Volume per atom, maximum atomic spin moment and density for a set of crystals of space group P3m1

For 7 crystals of space group P3m1, the volume per atom, maximum atomic spin moment and density were calculated with LDA, using VASP 6.6.1, and are given below.

```
crystal      volume per atom (Å³)  max. spin moment of an atom (μB)  density (g/cm³)
Re2TeSe3                    20.11                             0.000             10.1
LaNdO3                      14.85                             2.803              7.4
CoCuAgIr                    13.00                             1.491             13.5
InCoNi                      12.94                             1.371              9.9
GdAlO3                      11.67                             6.763              6.6
Zr2Cr2SiC3                  11.55                             0.922              6.3
Ti2NbVCr2N6                  8.93                             1.918              6.6
```

Where the density was higher, the volume per atom was usually larger too. CoCuAgIr and Re2TeSe3 went against this. With a density of 13.5 g/cm³, CoCuAgIr exceeded Re2TeSe3, at 10.1 g/cm³, yet the volume per atom of CoCuAgIr was 13.00 Å³ and thus smaller than the 20.11 Å³ of Re2TeSe3. The relation used for density was the mean atomic mass (u) divided by the volume per atom (Å³), times 1.6605 for a value in g/cm³. No crystal in the table had a volume per atom above that of Re2TeSe3, which was 20.11 Å³, or below that of Ti2NbVCr2N6, which was 8.93 Å³.